Below are the density and lattice parameter c of 7 crystals of space group Pmn2_1, all calculated with rSCAN in VASP.

| crystal | density (g/cm³) | c (Å) |
|---|---|---|
| Li2AlFeO4 | 3.21 | 4.933 |
| Mg2TeSe | 3.57 | 7.099 |
| GaAlN2 | 4.76 | 5.085 |
| Li2AlGaO4 | 3.53 | 4.936 |
| Hf2TiNbN4 | 10.65 | 5.264 |
| Li2MnAlO4 | 3.21 | 4.866 |
| InAlN2 | 5.55 | 5.275 |

Broadly speaking, a crystal with a higher density also has a larger lattice parameter c, but the pattern is not strict. Hf2TiNbN4 and Mg2TeSe go the other way. The density is 10.65 g/cm³ for Hf2TiNbN4 and 3.57 g/cm³ for Mg2TeSe, so higher for Hf2TiNbN4, but the lattice parameter c of Hf2TiNbN4 is smaller, 5.264 Å against 7.099 Å. Mg2TeSe has the largest lattice parameter c in the table, at 7.099 Å, and Li2MnAlO4 the smallest, at 4.866 Å. Mg2TeSe and Li2AlGaO4 have nearly the same density (3.57 g/cm³ and 3.53 g/cm³), but clearly different values of the lattice parameter c: 7.099 Å against 4.936 Å.